The table lists change in volume per atom, maximum gap near the Fermi level, distance to the site's neighbours and substitution energy for 8 point defects in crystals that contain lead. All values were calculated with HSE06 in the unnamed plane-wave code.

```
crystal	crystal structure	defect	change in volume (%)	max. gap near the Fermi level (eV)	mean distance to neighbours (Å)	substitution energy (eV)
PbTiO3	P4mm	Pt-doped, cell of 30 atoms	-5.1	3.30	1.99	9.11
HfPbO3	R3c	Ag-doped, cell of 30 atoms	-3.3	3.02	2.67	3.24
PbTe	rock salt	Ni-doped, cell of 32 atoms	-1.0	1.35	3.05	1.06
SnPb3Se4	Pmn2_1	Ge-doped, cell of 32 atoms	-0.6	0.24	3.01	0.99
Ti3Pb2O8	C2/m	Sb-doped, cell of 26 atoms	1.6	1.87	1.98	0.96
Mg3Pb4Se4S3	R3m	Cl-doped, cell of 42 atoms	-0.1	0.51	3.01	-0.14
PbSe	rock salt	V-doped, cell of 32 atoms	-1.7	0.62	2.84	-0.77
PbS	rock salt	Mg-doped, cell of 32 atoms	-2.0	0.84	2.77	-1.41
```

The maximum gap near the Fermi level ranges from 0.24 eV for Ge-doped SnPb3Se4 to 3.30 eV for Pt-doped PbTiO3. Mostly, the maximum gap near the Fermi level is smaller in crystals whose distance to the site's neighbours is larger.

Ni-doped PbTe and V-doped PbSe go against this. Ni-doped PbTe has the larger distance to the site's neighbours (3.05 Å against 2.84 Å), yet its maximum gap near the Fermi level is larger: 1.35 eV against 0.62 eV. With distance to the site's neighbours values of 1.99 Å and 1.98 Å, Pt-doped PbTiO3 and Sb-doped Ti3Pb2O8 are almost alike. In maximum gap near the Fermi level they are not: 3.30 eV against 1.87 eV.

All defects here are neutral, and atoms are exchanged with the pure elements.